**Single layers that contain chlorine: effective electron mass and band gap**

The table lists effective electron mass and band gap for 6 single layers that contain chlorine. All values were calculated with PBEsol in Quantum ESPRESSO 7.5.

| crystal | electron mass (mₑ) | band gap (eV) |
|---|---|---|
| PbCl2 | 0.41 | 2.9 |
| LiBiCl4 | 0.50 | 2.8 |
| NaBiCl4 | 0.59 | 2.8 |
| MnCdBrCl3 | 0.87 | 1.9 |
| MnCdBr3Cl | 0.71 | 1.7 |
| In2SbCl | 0.27 | 1.0 |

The largest effective electron mass belongs to MnCdBrCl3 (0.87 mₑ). The smallest effective electron mass belongs to In2SbCl (0.27 mₑ). Knowing the effective electron mass of a crystal here does not help predict its band gap.